## Calculated gap between filled and empty levels and defect formation energy for point defects in crystals that contain bromine

This brief covers 18 point defects in crystals that contain bromine. The gap between filled and empty levels and defect formation energy in the table come from my r2SCAN calculations in GPAW 26.7.0.

| crystal | crystal structure | defect | gap between filled and empty levels (eV) | defect formation energy (eV) |
|---|---|---|---|---|
| BaBr2 | Pnma | Ba interstitial, cell of 25 atoms | 0.2 | 11.026 |
| ZnH8Br2N4 | C2/m | N-on-Br antisite, cell of 30 atoms | 2.0 | 5.962 |
| CsK3IBr3 | Pm-3m | Cs vacancy, cell of 31 atoms | 0.0 | 5.308 |
| Ca2BrN | R-3m | Ca vacancy, cell of 27 atoms | 0.5 | 5.027 |
| Na3BrCl2 | I4/mmm | Cl vacancy, cell of 29 atoms | 0.6 | 4.946 |
| Sr3AsBr3 | Pm-3m | As vacancy, cell of 27 atoms | 0.0 | 4.847 |
| PbHBrO | Pnma | Pb vacancy, cell of 31 atoms | 0.6 | 4.807 |
| Cs2BrCl | P4/mmm | Br vacancy, cell of 31 atoms | 0.7 | 4.579 |
| CaBr2 | P4_2/mnm | Cu interstitial, cell of 25 atoms | 0.6 | 3.341 |
| RbVBr3 | P6_3/mmc | Rb vacancy, cell of 29 atoms | 0.0 | 2.777 |
| KBr | CsCl type | H interstitial, cell of 33 atoms | 2.5 | 2.494 |
| AgBr | rock salt | Ag interstitial, cell of 33 atoms | 0.0 | 1.968 |
| SrHBr | P4/nmm | H vacancy, cell of 23 atoms | 1.3 | 1.446 |
| K4Br2O | I4/mmm | K interstitial, cell of 36 atoms | 0.0 | 1.397 |
| LiBr | wurtzite | Br vacancy, cell of 35 atoms | 1.0 | 0.938 |
| Na6BrClO2 | Fm-3m | Br-on-Cl antisite, cell of 40 atoms | 2.6 | 0.220 |
| K2BrCl | P4/mmm | Cl-on-Br antisite, cell of 32 atoms | 5.1 | -0.321 |
| RbAuIBr2 | P-1 | Rb interstitial, cell of 31 atoms | 0.0 | -2.347 |

There is no evident trend connecting the gap between filled and empty levels with the defect formation energy in these data. The defects carry no charge, and atoms are exchanged with the pure elements in the energies given.